Crystals that contain silicon: volume per atom and formation energy

For 10 crystals that contain silicon, the volume per atom and formation energy were calculated with RPBE in GPAW and collected in the table below.

```
crystal            volume per atom (Å³)  formation energy (eV/atom)
Y2Re4Si2BC (C2/m)                  16.2                       -0.47
NiPtSi2 (P4mm)                     13.6                       -0.44
FeSi2 (P4/mmm)                     12.8                       -0.30
Si5GeC6 (P31m)                     11.0                       -0.13
Si5SnC6 (P31m)                     11.6                       -0.04
Si5Ge (P3m1)                       21.4                        0.01
Si5Sn (P3m1)                       23.2                        0.11
Si3Sn (P3m1)                       24.5                        0.15
Si6SnPb (R3m)                      24.9                        0.22
Si5Pb (P3m1)                       23.9                        0.23
```

The largest volume per atom was calculated for Si6SnPb, at 24.9 Å³, and the smallest volume per atom for Si5GeC6, at 11.0 Å³. A higher formation energy mostly went together with a larger volume per atom. The tendency did not hold for Si5GeC6 and Y2Re4Si2BC. With a higher formation energy (-0.13 eV/atom against -0.47 eV/atom), Si5GeC6 nevertheless had the smaller volume per atom of the two (11.0 Å³ against 16.2 Å³). The 3 crystals that contain carbon had a mean volume per atom of 12.9 Å³, the others a mean of 20.6 Å³.